The data set covers 6 silicon-doped crystals. For each crystal it gives gap between filled and empty levels, distance to the site's neighbours, change in volume per atom and maximum atomic spin moment, calculated with PBEsol using VASP 6.6.1.

```json
[
  {"crystal": "ScAlN2", "crystal structure": "P3m1", "defect": "Si-doped, cell of 36 atoms", "gap between filled and empty levels (eV)": 0.33, "mean distance to neighbours (Å)": 2.41, "change in volume (%)": 4.472, "max. spin moment of an atom (μB)": 0.201},
  {"crystal": "Na3AsSe3", "crystal structure": "R3c", "defect": "Si-doped, cell of 28 atoms", "gap between filled and empty levels (eV)": 0.50, "mean distance to neighbours (Å)": 2.29, "change in volume (%)": 0.581, "max. spin moment of an atom (μB)": 0.193},
  {"crystal": "NaNO3", "crystal structure": "R-3c", "defect": "Si-doped, cell of 30 atoms", "gap between filled and empty levels (eV)": 0.00, "mean distance to neighbours (Å)": 1.57, "change in volume (%)": 3.198, "max. spin moment of an atom (μB)": 0.199},
  {"crystal": "AlN", "crystal structure": "zinc blende", "defect": "Si-doped, cell of 32 atoms", "gap between filled and empty levels (eV)": 0.00, "mean distance to neighbours (Å)": 2.26, "change in volume (%)": 5.448, "max. spin moment of an atom (μB)": 0.199},
  {"crystal": "Al2O3", "crystal structure": "R-3c", "defect": "Si-doped, cell of 40 atoms", "gap between filled and empty levels (eV)": 0.20, "mean distance to neighbours (Å)": 2.02, "change in volume (%)": 1.310, "max. spin moment of an atom (μB)": 0.355},
  {"crystal": "MoPO5", "crystal structure": "P4/n", "defect": "Si-doped, cell of 28 atoms", "gap between filled and empty levels (eV)": 0.00, "mean distance to neighbours (Å)": 1.62, "change in volume (%)": 2.299, "max. spin moment of an atom (μB)": 0.606}
]
```

Crystals with a larger distance to the site's neighbours mostly have a larger gap between filled and empty levels as well. Compare Si-doped ScAlN2 with Si-doped Na3AsSe3. The distance to the site's neighbours of Si-doped ScAlN2, 2.41 Å, is larger than the 2.29 Å of Si-doped Na3AsSe3. The gap between filled and empty levels of Si-doped ScAlN2, 0.33 eV, is smaller than the 0.50 eV of Si-doped Na3AsSe3. This goes against the tendency. The 3 crystals that contain oxygen have a mean gap between filled and empty levels of 0.07 eV. The others have a mean of 0.28 eV. Si-doped Na3AsSe3 and Si-doped AlN are close in distance to the site's neighbours (2.29 Å and 2.26 Å). They are far apart in gap between filled and empty levels (0.50 eV and 0.00 eV).